A table of 6 crystals that contain calcium is given below, with the volume per atom and maximum atomic spin moment of each. These quantities were computed with HSE06, and VASP 6.6.1 was used for the calculations.

\begin{tabular}{lrrr}
\hline
crystal & structure & volume per atom (Å³) & max. spin moment of an atom (μB) \\
\hline
Ca2ScRuO6 & C2/m & 11.9 & 2.19 \\
Ca2LaRuO6 & C2/m & 13.8 & 2.23 \\
Ca2LuRuO6 & C2/m & 12.6 & 2.21 \\
Ca2YRuO6 & C2/m & 12.8 & 2.22 \\
Ca2NiN2 & I4/mmm & 15.5 & 1.25 \\
Ca2RuBiO6 & Fm-3m & 14.2 & 2.24 \\
\hline
\end{tabular}

A clear link between maximum atomic spin moment and volume per atom is not apparent in this set of crystals. The maximum atomic spin moment ranges from 1.25 μB for Ca2NiN2 to 2.24 μB for Ca2RuBiO6.